**Films with (10-10) faces that contain selenium and their electron affinity and band gap**

Each of the 7 films with (10-10) faces that contain selenium below appears with its electron affinity and band gap, computed with HSE06@PBE in GPAW. All calculations use structures relaxed beforehand with r2SCAN.

```json
[
  {"crystal": "ZnPbSeS(10-10)", "crystal structure": "P6_3mc", "film": "6.8 Å", "electron affinity (eV)": 3.19, "band gap (eV)": 2.726},
  {"crystal": "ZnSe(10-10)", "crystal structure": "wurtzite", "film": "10.5 Å", "electron affinity (eV)": 3.65, "band gap (eV)": 2.693},
  {"crystal": "MgCd5SeS5(10-10)", "crystal structure": "P31m", "film": "18.6 Å", "electron affinity (eV)": 4.17, "band gap (eV)": 2.509},
  {"crystal": "CdPbSeS(10-10)", "crystal structure": "P6_3mc", "film": "3.6 Å", "electron affinity (eV)": 3.51, "band gap (eV)": 2.088},
  {"crystal": "CdSe(10-10)", "crystal structure": "wurtzite", "film": "11.2 Å", "electron affinity (eV)": 4.34, "band gap (eV)": 1.900},
  {"crystal": "Cd2SeS(10-10)", "crystal structure": "P6_3mc", "film": "7.3 Å", "electron affinity (eV)": 4.40, "band gap (eV)": 1.881},
  {"crystal": "HgSe(10-10)", "crystal structure": "P3_121", "film": "13.5 Å", "electron affinity (eV)": 4.57, "band gap (eV)": 1.778}
]
```

On the whole, the band gap runs against the electron affinity, with a larger electron affinity usually accompanied by a smaller band gap. This does not hold for ZnSe(10-10) and CdPbSeS(10-10). The electron affinity of ZnSe(10-10) is larger (3.65 eV against 3.51 eV), while its band gap is larger (2.693 eV against 2.088 eV).